None of the numbers below were measured. The density of states near the Fermi level and distance to the site's neighbours of these 7 point defects in crystals that contain vanadium were calculated with PBE in GPAW.

\begin{tabular}{lrrrr}
\hline
crystal & crystal structure & defect & DOS within 0.4 eV of the Fermi level (states/eV per atom) & mean distance to neighbours (Å) \\
\hline
V3Ga & Pm-3n & 25\% Hg & 1.3 & 2.7974 \\
VMn & CsCl type & 25\% Mo & 0.6 & 2.5415 \\
VSe2 & – & 12.5\% As, sheet & 0.6 & 2.5230 \\
V3Co4MoSi4 & P-43m & 25\% Ga & 0.1 & 2.4295 \\
VWN2 & P-6m2 & 25\% O & 0.4 & 2.3457 \\
NbVCN & R3m & 25\% Sb & 0.4 & 2.2152 \\
VSi5C6 & P-4m2 & 20\% Sb & 0.3 & 2.1268 \\
\hline
\end{tabular}

There is a clear tendency here for a higher density of states near the Fermi level to come with a larger distance to the site's neighbours. NbVCN with 25% Sb and V3Co4MoSi4 with 25% Ga go against this trend. NbVCN with 25% Sb has the higher density of states near the Fermi level (0.4 states/eV per atom against 0.1 states/eV per atom), yet its distance to the site's neighbours is smaller, at 2.2152 Å against 2.4295 Å. No crystal in the table exceeds the density of states near the Fermi level of V3Ga with 25% Hg, at 1.3 states/eV per atom, and none falls below that of V3Co4MoSi4 with 25% Ga, at 0.1 states/eV per atom.